## Crystals that contain mercury and their calculated density and formation energy

Each of the 9 crystals that contain mercury in the table was calculated with PET-OMAD-S using UPET, and the columns give their density and formation energy.

```
crystal        structure  density (g/cm³)  formation energy (eV/atom)
Li2HgSiSe4          Ama2             4.86                     −0.7111
Mg2Zn3Hg3S8         P3m1             5.15                     −0.7090
Zn3Be2Hg3S8         P3m1             5.57                     −0.5696
Cd3HgSe4             R3m             6.26                     −0.4724
Mg2CdHg2Te5         C222             5.86                     −0.4503
Cd6Hg2Se5S3          R3m             7.57                     −0.3819
ZnHgTeS             Pmm2             6.70                     −0.3318
HgS          zinc blende             7.63                     −0.1886
Hg3SeS2             P3m1             7.79                     −0.1865
```

The formation energy and the density go roughly hand in hand: a higher formation energy usually comes with a higher density. Mg2CdHg2Te5 and Cd3HgSe4 show that the rule can fail. The formation energy is higher for Mg2CdHg2Te5 (−0.4503 eV/atom) than for Cd3HgSe4 (−0.4724 eV/atom), whereas the density is lower for Mg2CdHg2Te5 (5.86 g/cm³) than for Cd3HgSe4 (6.26 g/cm³). The formation energy ranges from −0.7111 eV/atom for Li2HgSiSe4 to −0.1865 eV/atom for Hg3SeS2.